We calculated the maximum atomic spin moment and gap between filled and empty levels of 6 point defects in crystals that contain copper with LDA, using CP2K 2026.2. The table shows the results. Before these calculations, the structures were relaxed with a different method, r2SCAN.

| crystal | crystal structure | defect | max. spin moment of an atom (μB) | gap between filled and empty levels (eV) |
|---|---|---|---|---|
| GaInCu2O4 | Pmma | Hg-doped, cell of 32 atoms | 0.1 | 0.00 |
| InCuO2 | R-3m | Zn-doped, cell of 28 atoms | 0.1 | 0.00 |
| Zn2AlCuS4 | I-42m | Pb-doped, cell of 40 atoms | 0.2 | 0.00 |
| CuCSN | R3m | Al-doped, cell of 52 atoms | 0.6 | 0.11 |
| CrCuS2 | R3m | Sn-doped, cell of 28 atoms | 3.1 | 0.03 |
| Cr4AlCuSe8 | F-43m | C interstitial, cell of 29 atoms | 3.3 | 0.07 |

The gap between filled and empty levels and the maximum atomic spin moment tend to rise together: a larger gap between filled and empty levels usually goes with a larger maximum atomic spin moment. The tendency does not hold for Al-doped CuCSN and Sn-doped CrCuS2. Although the gap between filled and empty levels of Al-doped CuCSN is larger (0.11 eV against 0.03 eV), its maximum atomic spin moment is smaller (0.6 μB against 3.1 μB).